The table below gives the work function and density of states near the Fermi level of 16 films with (001) faces that contain silver. All values were calculated with PBEsol in Quantum ESPRESSO.

| crystal | crystal structure | film | work function (eV) | DOS within 0.2 eV of the Fermi level (states/eV per atom) |
|---|---|---|---|---|
| MgAlAg(001) | – | 10 Å, Al at the surface | 3.94 | 0.294 |
| Ta3Ag(001) | – | 13 Å, Ag at the surface | 4.46 | 0.919 |
| MgAgSn(001) | – | 10 Å, Sn at the surface | 3.87 | 0.342 |
| Ag2Mo3(001) | – | 8 Å, Ag at the surface | 4.57 | 0.955 |
| Zr2Ag(001) | I4/mmm | 11.9 Å | 3.84 | 1.361 |
| CoCuAg(001) | – | 11 Å, Ag at the surface | 4.89 | 0.826 |
| Li2CuAg3(001) | – | 14 Å, Cu at the surface | 3.80 | 0.297 |
| Ag(001) | fcc | 10.3 Å | 4.32 | 0.257 |
| Li2CdAg3(001) | – | 14 Å, Cd at the surface | 4.10 | 0.378 |
| CuAg(001) | – | 9 Å, Ag at the surface | 4.57 | 0.286 |
| Li2Ag3Au(001) | – | 14 Å, Au at the surface | 4.13 | 0.284 |
| Nb2Ag(001) | – | 10 Å, Ag at the surface | 4.54 | 1.035 |
| CoAg(001) | – | 8 Å, Co at the surface | 4.52 | 1.613 |
| AgW2(001) | Fmmm | 13.9 Å | 5.76 | 0.816 |
| Ba3AgPt2Si3(001) | – | 10 Å, Ag at the surface | 3.00 | 0.467 |
| NaTl2Ag(001) | – | 8 Å, Ag at the surface | 3.85 | 0.701 |

No crystal in the table exceeds the density of states near the Fermi level of CoAg(001), which is 1.613 states/eV per atom, and none falls below that of Ag(001), which is 0.257 states/eV per atom. For this set of crystals, the work function and the density of states near the Fermi level appear to vary independently of each other.